Worked example: formation energies of crystals that contain tantalum

Here are 14 crystals that contain tantalum together with their formation energies. These values are calculated, not measured: the method is LDA, and the program is Quantum ESPRESSO. The mean atomic mass needs no calculation of the electronic structure. The formula is enough to give it.

```
crystal           mean atomic mass (u)  formation energy (eV/atom)
TaSi4C5 (R3m)                       35                       -0.10
TaNbCo6 (P4/mmm)                    78                       -0.27
Ta3NbCo8 (P3m1)                     92                       -0.30
Li2TaBiN4 (C2/m)                    57                       -0.47
TaW5N6 (C2/m)                       99                       -0.76
TaWN2 (P3m1)                        98                       -0.76
Zr3TaSi4 (Pm)                       71                       -0.88
TaCr5N6 (C2/m)                      44                       -0.97
TaS (WC type)                      107                       -0.98
TaN (wurtzite)                      97                       -1.10
Li2TaVN4 (C2/m)                     38                       -1.24
Ta2NbN3 (Ima2)                      83                       -1.57
TaN (WC type)                       97                       -1.58
Hf2TiTaO8 (Pmmm)                    59                       -3.50
```

In this set of crystals, knowing the formation energy tells us little about the mean atomic mass. The highest formation energy in the table belongs to TaSi4C5 (-0.10 eV/atom). The lowest belongs to Hf2TiTaO8 (-3.50 eV/atom).